# Substitution energy, change in volume per atom and distance to the site's neighbours of palladium-doped crystals

The following table brings together 19 palladium-doped crystals, with substitution energy, change in volume per atom and distance to the site's neighbours for each, as calculated with PET-OMAD-S in the program UPET.

```
crystal     crystal structure                                                              defect  substitution energy (eV)  change in volume (%)  mean distance to neighbours (Å)
Ir                        fcc                                          Pd-doped, cell of 27 atoms                      0.36                  0.09                            2.728
WSi2                   I4/mmm                                          Pd-doped, cell of 27 atoms                      1.73                  0.61                            2.650
ZrAg                   P4/nmm                                          Pd-doped, cell of 32 atoms                     −0.98                 −0.43                            3.075
Cu3SbSe4                I-42m                                          Pd-doped, cell of 32 atoms                      0.33                  0.75                            2.436
InCu2Ag3                P-6m2                                          Pd-doped, cell of 24 atoms                     −0.17                 −0.71                            2.862
HfN                 rock salt                                          Pd-doped, cell of 32 atoms                      4.47                  0.80                            2.402
PtMo3                   Pm-3n                                          Pd-doped, cell of 32 atoms                      0.72                 −0.07                            2.766
TiPt3                P6_3/mmc                                          Pd-doped, cell of 32 atoms                      0.18                 −0.10                            2.753
Pt3Ru2                   R-3m                                          Pd-doped, cell of 35 atoms                     −0.12                 −0.14                            2.764
ZrAu2                  I4/mmm                                          Pd-doped, cell of 27 atoms                     −0.49                 −0.46                            2.870
Li2NbOsO6                  R3                                          Pd-doped, cell of 40 atoms                      4.60                  1.43                            2.117
MoN                    P6_3mc                                          Pd-doped, cell of 32 atoms                      3.48                  0.80                            2.263
Li2ZnCdP2                 R3m  Pd-doped, +2% biaxial strain in the (0001) plane, cell of 24 atoms                      0.57                 −0.63                            2.498
NiPt4Si5                 P3m1                                          Pd-doped, cell of 30 atoms                      0.35                 −0.06                            2.559
BaCu2As2               I4/mmm                                          Pd-doped, cell of 25 atoms                     −0.59                  0.40                            2.510
Ti6AuIr                  Pm-3                                          Pd-doped, cell of 32 atoms                      0.14                 −0.31                            2.795
In2Pt            antifluorite                                          Pd-doped, cell of 24 atoms                      0.20                 −0.09                            2.754
Rh                        fcc                                          Pd-doped, cell of 27 atoms                      0.25                  0.32                            2.694
AlCu3Ag3Sn                 Pm                                          Pd-doped, cell of 32 atoms                     −0.94                  0.40                            2.808
```

Broadly speaking, a larger distance to the site's neighbours goes hand in hand with a lower substitution energy in this table. The trend does not always hold. Pd-doped PtMo3 has a larger distance to the site's neighbours than Pd-doped BaCu2As2 (2.766 Å against 2.510 Å), yet its substitution energy is higher: 0.72 eV compared with −0.59 eV. The 3 crystals in the table that contain silver have a mean distance to the site's neighbours of 2.915 Å, compared with 2.597 Å for the rest. The distance to the site's neighbours spans a range from 2.117 Å for Pd-doped Li2NbOsO6 up to 3.075 Å for Pd-doped ZrAg. Close as Pd-doped Cu3SbSe4 and Pd-doped HfN are in distance to the site's neighbours (2.436 Å and 2.402 Å), they stand well apart in substitution energy: 0.33 eV for Pd-doped Cu3SbSe4, 4.47 eV for Pd-doped HfN. The defect energies assume neutral defects and atoms that are exchanged with the pure elements.